Tin-doped crystals: density of states near the Fermi level and substitution energy

The table lists density of states near the Fermi level and substitution energy for 11 tin-doped crystals, calculated with r2SCAN in VASP 6.6.1.

| crystal | crystal structure | defect | DOS within 0.4 eV of the Fermi level (states/eV per atom) | substitution energy (eV) |
|---|---|---|---|---|
| AgPt3 | Cu3Au type | Sn-doped, cell of 32 atoms | 0.799 | -1.4 |
| Rh | fcc | Sn-doped, cell of 27 atoms | 1.365 | -0.6 |
| Ti3AlC | Pm-3m | Sn-doped, cell of 35 atoms | 0.695 | 0.0 |
| Ti2InN | P6_3/mmc | Sn-doped, cell of 32 atoms | 0.515 | 0.1 |
| KTiPBr2 | P-6m2 | Sn-doped, cell of 35 atoms | 0.163 | 0.7 |
| Ta2NbWMo2 | Cmm2 | Sn-doped, cell of 24 atoms | 0.649 | 0.8 |
| TiPdGe | P-62m | Sn-doped, cell of 27 atoms | 0.590 | 0.8 |
| BaMg2Ge2 | I4/mmm | Sn-doped, cell of 25 atoms | 0.349 | 0.9 |
| TiAlCu2 | Heusler | Sn-doped, cell of 32 atoms | 0.443 | 1.0 |
| CoNi3Si8 | I4/mmm | Sn-doped, cell of 24 atoms | 0.177 | 1.6 |
| HfH2 | I4/mmm | Sn-doped, cell of 48 atoms | 0.227 | 4.5 |

Of all entries, Sn-doped HfH2 has the highest substitution energy (4.5 eV) and Sn-doped AgPt3 the lowest (-1.4 eV). A higher density of states near the Fermi level tends to go with a lower substitution energy. Against this tendency, the density of states near the Fermi level of Sn-doped TiAlCu2 exceeds that of Sn-doped KTiPBr2 (0.443 states/eV per atom against 0.163 states/eV per atom), while its substitution energy is higher: 1.0 eV against 0.7 eV.